Consider the 10 point defects in crystals that contain silver in the table below, whose distance to the site's neighbours and change in volume per atom have been obtained from r2SCAN+rVV10 calculations run in the unnamed plane-wave code.

```
crystal	crystal structure	defect	mean distance to neighbours (Å)	change in volume (%)
AgAuTe4	P2/c	Pb-doped, cell of 24 atoms	3.15	1.7
CdCuAgSiTe4	I-4	12.5% Pb	3.06	2.5
Ag	fcc	Zr-doped, cell of 27 atoms	2.91	1.2
In4CuAg3Te8	P-4	Bi-doped, cell of 32 atoms	2.80	0.2
InCd2AgS4	I-42m	Pb-doped, cell of 40 atoms	2.67	1.2
Cs2YAgF6	Fm-3m	Au-doped, cell of 40 atoms	2.44	0.7
ScZrAgS4	Imma	O-doped, cell of 28 atoms	2.24	-2.7
ScZrAgSe4	Imma	N-doped, cell of 56 atoms	2.13	-2.0
AlAgO2	P6_3/mmc	Cu-doped, cell of 32 atoms	1.94	-1.3
Ag2HgSiSe2S2	C2	O-doped, cell of 32 atoms	1.59	-2.6
```

There is a general tendency for the distance to the site's neighbours to be larger in crystals whose change in volume per atom is larger, even if not every pair follows it. Cu-doped AlAgO2 and O-doped ScZrAgS4 go against this tendency. Cu-doped AlAgO2 has the larger change in volume per atom (-1.3 % against -2.7 %), yet its distance to the site's neighbours is smaller: 1.94 Å against 2.24 Å.